Calculated formation energy, Debye temperature and Poisson's ratio for crystals that contain carbon

The following formation energy, Debye temperature and Poisson's ratio of 9 crystals that contain carbon were calculated with GPAW at the PBE level.

| crystal | formation energy (eV/atom) | elastic Debye temperature (K) | Poisson's ratio |
|---|---|---|---|
| NbTlC2 (P6_3mc) | 0.80 | 269.2 | 0.350 |
| Sn5C3 (P-43m) | 0.94 | 289.7 | 0.305 |
| Ge7C (P-43m) | 0.30 | 366.9 | 0.228 |
| ZrWC (P3m1) | −0.39 | 374.3 | 0.332 |
| Ge3C (P-4m2) | 0.53 | 421.8 | 0.233 |
| MoSiC2 (P6_3mc) | 0.29 | 590.5 | 0.322 |
| ZrNbC2 (P4/mmm) | −0.78 | 743.8 | 0.204 |
| SiC (NiAs type) | 0.54 | 1020.9 | 0.238 |
| CO2 (P4_12_12) | −0.83 | 1073.6 | 0.107 |

Crystals with a higher Debye temperature mostly have a lower formation energy, though not without exception. The tendency does not hold for SiC and ZrWC. With a higher Debye temperature (1020.9 K against 374.3 K), SiC still has a higher formation energy (0.54 eV/atom against −0.39 eV/atom). The formation energy ranges from −0.83 eV/atom for CO2 to 0.94 eV/atom for Sn5C3.